Results for crystals of space group P6_3mc: band gap, density and mean nearest-neighbour distance

Using the unnamed code with rVV10, we calculated the band gap, density and mean nearest-neighbour distance of 8 crystals of space group P6_3mc. The table summarizes the values. Unlike the other columns, the mean atomic mass comes from the formula alone, not from the calculations.

| crystal | band gap (eV) | mean atomic mass (u) | density (g/cm³) | mean nearest-neighbour distance (Å) |
|---|---|---|---|---|
| CdPbTe2 | 0.60 | 143.70 | 6.4 | 2.932 |
| NiSe2 | 0.00 | 72.21 | 6.1 | 2.427 |
| PbI2 | 1.98 | 153.67 | 6.0 | 3.279 |
| PbBr2 | 2.24 | 122.34 | 5.7 | 3.083 |
| CdI2 | 1.95 | 122.07 | 5.5 | 3.043 |
| PbCl2 | 3.37 | 92.70 | 5.3 | 2.968 |
| NiO2 | 0.75 | 30.23 | 5.0 | 1.895 |
| NbSiC2 | 0.00 | 36.25 | 4.8 | 1.976 |

The mean nearest-neighbour distance ranges from 1.895 Å for NiO2 to 3.279 Å for PbI2. The mean nearest-neighbour distance and the mean atomic mass mostly move in the same direction. A crystal with a larger mean nearest-neighbour distance usually also has a higher mean atomic mass. Compare CdI2 and CdPbTe2: the mean nearest-neighbour distance is larger for CdI2 (3.043 Å as opposed to 2.932 Å), yet the mean atomic mass of CdI2 is lower, at 122.07 u against 143.70 u.